Calculations with SevenNet-l3i5 in SevenNet gave the distance to the site's neighbours and change in volume per atom of 17 point defects in crystals that contain niobium. The table below shows the results.

| crystal | crystal structure | defect | mean distance to neighbours (Å) | change in volume (%) |
|---|---|---|---|---|
| TaNb2C3 | P2/m | Ti-doped, cell of 24 atoms | 2.221 | -0.72 |
| TaNbO5 | P2_1/m | N-doped, cell of 28 atoms | 1.895 | 0.29 |
| NbRu3 | P4/mmm | 16.7% Cu, −1.6% biaxial strain in the (001) plane | 2.735 | -1.76 |
| ZrNbO4 | P-4m2 | P-doped, cell of 24 atoms | 2.468 | 6.99 |
| Nb3AsP2 | C2 | 12.5% Si | 2.607 | 0.65 |
| ScNbSi2 | Pmn2_1 | 12.5% Ti, −2.4% biaxial strain in the (010) plane | 2.657 | -0.09 |
| NaNbO3 | R3c | 12.5% Zn | 2.236 | -1.73 |
| TaNbN | P31m | F-doped, cell of 27 atoms | 2.257 | 0.45 |
| Nb3W | Pmmm | 16.7% Ta, −0.8% biaxial strain in the (100) plane | 2.837 | -0.26 |
| NbCo3 | P4/mmm | 16.7% Pt, −2% biaxial strain in the (001) plane | 2.593 | 2.91 |
| Nb2SnC | P6_3/mmc | 25% O | 2.169 | -0.66 |
| NbB2 | P6/mmm | 12.5% C, +1.2% biaxial strain in the (0001) plane | 1.769 | -0.67 |
| Nb2AsP | Cm | Mo-doped, cell of 24 atoms | 2.534 | -1.16 |
| Nb3Sn | Pm-3n | Cd-doped, cell of 32 atoms | 3.015 | 0.06 |
| NbCu2 | cubic Laves | Pt-doped, cell of 24 atoms | 2.515 | 1.45 |
| BaNb4O6 | P4/mmm | Ca-doped, cell of 44 atoms | 2.940 | -0.53 |
| Ti3NbO8 | Cmmm | 6.25% N | 1.971 | 0.69 |

No clear link between the distance to the site's neighbours and the change in volume per atom appears in these data.